### Density of states near the Fermi level and work function across a set of films with (10-10) faces

This update covers 7 films with (10-10) faces, with the density of states near the Fermi level and work function of each calculated with PBE in GPAW. The crystal structures were relaxed beforehand with PBEsol.

| crystal | crystal structure | film | DOS within 0.2 eV of the Fermi level (states/eV per atom) | work function (eV) |
|---|---|---|---|---|
| Al7Pt6Si2(10-10) | – | 11 Å, Si at the surface | 0.33 | 4.833 |
| TaN(10-10) | NiAs type | 10.0 Å | 0.36 | 4.285 |
| AlCu(10-10) | – | 7 Å, Cu at the surface | 0.29 | 4.254 |
| Sc3HfIn2(10-10) | – | 9 Å, Hf at the surface | 1.20 | 3.958 |
| ZrN(10-10) | – | 8 Å, N at the surface | 0.37 | 3.907 |
| Ti2Ga(10-10) | – | 8 Å, Ga at the surface | 1.60 | 3.864 |
| Y(10-10) | hcp | 6.2 Å | 1.50 | 3.186 |

Where the work function is larger, the density of states near the Fermi level is usually lower. Al7Pt6Si2(10-10) and AlCu(10-10) go against this. The work function of Al7Pt6Si2(10-10) is larger (4.833 eV versus 4.254 eV), but its density of states near the Fermi level, 0.33 states/eV per atom, is higher than the 0.29 states/eV per atom of AlCu(10-10). None of the other crystals reaches the density of states near the Fermi level of Ti2Ga(10-10), which is 1.60 states/eV per atom, and none goes below that of AlCu(10-10), which is 0.29 states/eV per atom.